Computed values of net spin moment per atom and mean nearest-neighbour distance for crystals that contain oxygen

I used VASP with PBEsol to calculate the net spin moment per atom and mean nearest-neighbour distance of 9 crystals that contain oxygen. The table collects the results. These results say nothing about whether each crystal can be made. Some of the crystals have so far been described only on paper.

| crystal | net moment per atom (μB) | mean nearest-neighbour distance (Å) |
|---|---|---|
| PrAlO3 (R-3c) | 0.40 | 1.9918 |
| HfFe2O4 (spinel) | 1.14 | 1.9963 |
| Ba2LuRuO6 (Fm-3m) | 0.29 | 2.1661 |
| SrFe7O12 (Im-3) | 0.70 | 1.9073 |
| BaHfTi2O6 (R32) | 0.14 | 2.0226 |
| HfRuSn2O6 (I4/m) | 0.20 | 2.0974 |
| CsFeMo2O8 (P-3m1) | 0.42 | 1.9003 |
| Li2CoNiO4 (I-4m2) | 0.13 | 1.9035 |
| Cu3Si4O12 (Im-3) | 0.05 | 1.8086 |

Sorting the crystals by mean nearest-neighbour distance does not bring their net spin moment per atom into any recognisable order. In this table the largest net spin moment per atom belongs to HfFe2O4, with 1.14 μB, and the smallest net spin moment per atom to Cu3Si4O12, with 0.05 μB. The 3 crystals that contain iron have a mean net spin moment per atom of 0.75 μB, the others one of 0.20 μB.